## How crystals of space group Pm-3m that contain boron compare: lattice parameter a and elastic constant C12

CP2K was used to compute the lattice parameter a and elastic constant C12 of 6 crystals of space group Pm-3m that contain boron with LDA. The table collects the results.

| crystal | a (Å) | C12 (GPa) |
|---|---|---|
| LaB6 | 4.10 | 27.79 |
| Sc3BBi | 4.57 | 30.64 |
| CaB6 | 4.09 | 6.10 |
| Sc3SnB | 4.55 | 30.85 |
| Sc3InB | 4.58 | 47.00 |
| Sc3PbB | 4.57 | 28.51 |

The elastic constant C12 and the lattice parameter a tend to rise together. Where the elastic constant C12 is higher, the lattice parameter a is usually larger too. Not every crystal fits. Sc3SnB has a higher elastic constant C12 than Sc3PbB, 30.85 GPa against 28.51 GPa. Yet its lattice parameter a is smaller, 4.55 Å against 4.57 Å.